**Computed minimum direct gaps for crystals of space group C2**

For 9 crystals of space group C2, the minimum direct gaps were calculated with r2SCAN in Quantum ESPRESSO 7.5. The results are given in the following table. The geometries were taken from an earlier relaxation with PBEsol. It should be kept in mind that the mean atomic mass follows from the composition and was not calculated.

```
crystal,mean atomic mass (u),minimum direct gap (eV)
Y4N3F3,45,2.283
Sc4N3F3,28,2.548
KCuH2O2,23,2.735
V2ZnO6,29,3.059
TiO2,27,4.298
LaScSi2O7,32,5.565
YScSi2O7,27,5.609
Si2CO6,18,7.029
CO2,15,8.358
```

Of the crystals in the table, CO2 has the largest minimum direct gap, at 8.358 eV, and Y4N3F3 has the smallest, at 2.283 eV. In general, crystals with a larger minimum direct gap have a lower mean atomic mass, although the relation is not strict.

The tendency is not followed by LaScSi2O7 and KCuH2O2. Here LaScSi2O7 has the larger minimum direct gap, 5.565 eV compared with 2.735 eV, while its mean atomic mass of 32 u is higher than the value of 23 u for KCuH2O2. Separating the 3 crystals that contain silicon from the rest gives mean minimum direct gaps of 6.068 eV and 3.880 eV, respectively.